This table gives the volume per atom, density and formation energy of 11 crystals of space group Fmmm, as obtained from PBEsol calculations carried out in the unnamed plane-wave code.

\begin{tabular}{lrrr}
\hline
crystal & volume per atom (Å³) & density (g/cm³) & formation energy (eV/atom) \\
\hline
Ca2LiMg2B3N6 & 11.2 & 2.676 & -1.02 \\
AgSi4 & 17.3 & 4.222 & 0.29 \\
BaAl2Ga2 & 22.4 & 4.910 & -0.36 \\
V2F & 11.9 & 5.602 & -0.92 \\
TiMnB & 10.0 & 6.287 & -0.50 \\
VW2Si6 & 13.1 & 8.264 & -0.48 \\
NbW2Si6 & 13.7 & 8.473 & -0.49 \\
TaW2Si6 & 13.7 & 9.668 & -0.47 \\
InRu2Pb3 & 22.9 & 11.348 & 0.36 \\
W5Mo2 & 15.6 & 16.908 & 0.00 \\
Ta3W2 & 16.8 & 18.039 & -0.03 \\
\hline
\end{tabular}

Looking down the table, one sees that the formation energy mostly follows the volume per atom: crystals with a larger volume per atom usually have a higher formation energy. A comparison of BaAl2Ga2 with W5Mo2 runs against this tendency: BaAl2Ga2 has a larger volume per atom (22.4 Å³ against 15.6 Å³), and yet its formation energy, -0.36 eV/atom, is lower than the 0.00 eV/atom of W5Mo2. At the two ends of the range in volume per atom are InRu2Pb3, with 22.9 Å³, and TiMnB, with 10.0 Å³.